### Minimum optical phonon frequency and formation energy in a set of crystals that contain gallium

Using UPET at the PET-OMAD-S level, I obtained the minimum optical phonon frequency and formation energy for 10 crystals that contain gallium, as tabulated below. The mean atomic mass in the table is not a result of the calculations but follows directly from each formula.

| crystal | structure | min. optical phonon at Γ (cm⁻¹) | formation energy (eV/atom) | mean atomic mass (u) |
|---|---|---|---|---|
| AlGaRu2 | P4/mmm | 134.9 | -0.469 | 75 |
| Sc7GaN8 | P-6m2 | 100.1 | -1.741 | 31 |
| GaIn2N3 | I-4m2 | 98.1 | -0.168 | 57 |
| TaNbGa6 | C2/m | 88.7 | -0.291 | 87 |
| LiGaSe2 | R3m | 52.7 | -0.783 | 59 |
| Ga3SbAsP | P3m1 | 46.5 | -0.232 | 73 |
| Ga4SbAs2P3 | Cm | 37.4 | -0.150 | 64 |
| Ga2In2Sb3P | P3m1 | 32.3 | -0.109 | 96 |
| Zn3GaAs2P | P-6m2 | -67.7 | -0.005 | 64 |
| Ga2In3BN6 | Amm2 | -696.1 | 0.291 | 48 |

In general, the minimum optical phonon frequency is lower where the formation energy is higher, although the trend is not strict. An exception: GaIn2N3 has a higher formation energy than LiGaSe2 (-0.168 eV/atom against -0.783 eV/atom), yet its minimum optical phonon frequency of 98.1 cm⁻¹ is higher than the 52.7 cm⁻¹ of LiGaSe2. Among the crystals, 3 contain indium. Their mean formation energy is 0.005 eV/atom, compared with -0.524 eV/atom for the others. Following common practice, I give imaginary phonon frequencies in the table as negative values, and each of them marks the structure as unstable in this form.